Listed below are 7 point defects in crystals that contain nickel with their change in volume per atom, distance to the site's neighbours and density of states near the Fermi level, as calculated with PBEsol in the unnamed code.

| crystal | crystal structure | defect | change in volume (%) | mean distance to neighbours (Å) | DOS within 0.4 eV of the Fermi level (states/eV per atom) |
|---|---|---|---|---|---|
| Ni7Pt | C2/m | 7.14% Pd | 2.398 | 2.56 | 1.50 |
| NiCu2Ag | P2_1/m | 6.25% Li | 0.240 | 2.57 | 0.58 |
| Hf3Ni2Si3 | Cmcm | 16.7% Ge | 0.735 | 2.45 | 0.47 |
| Co3NiSi8 | Cmmm | Fe-doped, cell of 24 atoms | 0.179 | 2.29 | 0.33 |
| CoNi3Si2Ge2 | Pm | 25% Ga | -0.166 | 2.41 | 0.31 |
| Ni7PdSi4Ge4 | Pm | 12.5% Pb | 2.520 | 2.65 | 0.31 |
| Al2NiCu | P4/mmm | 25% Ag | 3.127 | 2.76 | 0.25 |

Al2NiCu with 25% Ag showed the largest distance to the site's neighbours in the table (2.76 Å), while the smallest distance to the site's neighbours, 2.29 Å, was found for Fe-doped Co3NiSi8. Crystals with a larger change in volume per atom tended to have a larger distance to the site's neighbours as well. An exception was Ni7Pt with 7.14% Pd: its change in volume per atom of 2.398 % was larger than the 0.240 % of NiCu2Ag with 6.25% Li, yet its distance to the site's neighbours, 2.56 Å, was smaller than that of NiCu2Ag with 6.25% Li, 2.57 Å.